The table below lists the density and bulk modulus of 16 crystals that contain aluminium, all calculated at the PBEsol level with the unnamed code.

```
crystal             density (g/cm³)  bulk modulus (GPa)
Al2Ru3Mo3 (R32)                9.35                 245
TiAlBi2O6 (P4/mmm)             8.60                 196
AlFeCo2 (Heusler)              7.48                 209
MnAl3Ni4 (Im-3m)               6.59                 175
InAlN2 (P-4m2)                 5.52                 166
Ti6AlInC2 (P4/mmm)             5.19                 161
AlGa3In2As6 (P3m1)             5.16                  64
LiAl2AgTe4 (I-4)               4.77                  38
AlGa3In2P6 (P3m1)              4.12                  77
Al2SbAs (P3m1)                 4.02                  61
Li3Al2GaO6 (C2/m)              4.00                 142
Al7Cd (P4/mmm)                 3.68                  75
Al2PN (R-3m)                   3.48                 151
ScAl3 (Cu3Au type)             3.10                  92
Al2GaB3P6 (P3m1)               3.02                 110
CaMgAlAgS4 (I-4)               2.92                  58
```

In most cases, the crystal with the higher bulk modulus of a given pair is also the one with the higher density. The tendency does not hold for Al2GaB3P6 and LiAl2AgTe4. Although the bulk modulus of Al2GaB3P6 is higher (110 GPa as against 38 GPa), its density of 3.02 g/cm³ is lower than the 4.77 g/cm³ of LiAl2AgTe4. Of the crystals in the table, Al2Ru3Mo3 has the highest bulk modulus, at 245 GPa, and LiAl2AgTe4 the lowest, at 38 GPa.